The volume per atom, density, formation energy and maximum atomic spin moment of crystals that contain nickel

The table below lists the volume per atom, density, formation energy and maximum atomic spin moment of 6 crystals that contain nickel, all calculated with MS1 in VASP 6.6.1.

```
crystal,structure,volume per atom (Å³),density (g/cm³),formation energy (eV/atom),max. spin moment of an atom (μB)
FeNi2Pd,P4/mmm,11.997,9.677,-0.12,3.26
Fe2CoNi4Pd,P4/mmm,11.388,9.329,-0.12,3.13
CoNi,CsCl type,11.050,8.838,0.00,1.97
FeCoNi2,P4/mmm,10.792,8.931,-0.15,2.93
CoNi,P4/mmm,10.555,9.253,-0.07,1.89
CoNi,R-3m,10.453,9.343,0.00,1.84
```

Of all the entries, CoNi (R-3m) shows the smallest maximum atomic spin moment and FeNi2Pd the largest, with values of 1.84 μB and 3.26 μB respectively. The maximum atomic spin moment and the volume per atom tend to rise together: most crystals with a larger maximum atomic spin moment also have a larger volume per atom. The comparison of FeCoNi2 with CoNi (CsCl type) runs against this pattern. Although FeCoNi2 has a larger maximum atomic spin moment (2.93 μB versus 1.97 μB), its volume per atom of 10.792 Å³ is smaller than that of CoNi (CsCl type) (11.050 Å³). Grouping the table shows a difference in maximum atomic spin moment: a mean of 3.11 μB for the 3 crystals that contain iron, and 1.90 μB for the rest.